Table of densities for crystals that contain oxygen

The following data cover 11 crystals that contain oxygen. Their densities were calculated with PBE, using VASP. The mean atomic mass requires no calculation, being determined by the formula.

| crystal | mean atomic mass (u) | density (g/cm³) |
|---|---|---|
| SnO3 (Pm-3n) | 41.7 | 7.3 |
| Zn2O5 (P-3m1) | 30.1 | 4.3 |
| La4HfO (P4/mmm) | 125.0 | 7.2 |
| MgSnO2 (P-4m2) | 43.8 | 4.6 |
| CuO (I4_132) | 39.8 | 4.8 |
| MgRuO (P4/mmm) | 47.1 | 6.1 |
| Ca3O (I4/mmm) | 34.1 | 2.1 |
| NaTaO (P6_3/mmc) | 73.3 | 6.1 |
| Hf2SiOF2 (P-3m1) | 73.2 | 9.4 |
| Al3BiO3 (P1) | 48.3 | 5.3 |
| Zr2Ta3O2 (P-3m1) | 108.2 | 11.6 |

The highest density in the table belongs to Zr2Ta3O2, at 11.6 g/cm³, and the lowest to Ca3O, at 2.1 g/cm³. The densities and mean atomic masses broadly rise together: crystals with a higher density mostly show a higher mean atomic mass.

Compare SnO3 with Al3BiO3: the density is 7.3 g/cm³ for SnO3 and 5.3 g/cm³ for Al3BiO3, so higher for SnO3, whereas the mean atomic mass of SnO3, 41.7 u, is lower than that of Al3BiO3, 48.3 u. With a volume per atom of 15.1 Å³ against 9.4 Å³ for SnO3, Al3BiO3 ends up the less dense of the pair despite its heavier atoms. Because density is mean atomic mass divided by volume per atom, the extra room accounts for this entirely. The comparison of Hf2SiOF2 with La4HfO gives a further exception. The density is 9.4 g/cm³ for Hf2SiOF2 and 7.2 g/cm³ for La4HfO, so Hf2SiOF2 has the higher density, yet its mean atomic mass of 73.2 u is lower than the value of 125.0 u for La4HfO. La4HfO is less dense than Hf2SiOF2 even though its atoms weigh more on average. Each atom occupies more space (28.9 Å³ compared with 12.9 Å³), and as density is the mean atomic mass over the volume per atom, this is what decides it. With densities of 7.3 g/cm³ and 7.2 g/cm³, SnO3 and La4HfO are hardly distinguishable by density, yet the mean atomic mass is 41.7 u for the one and 125.0 u for the other.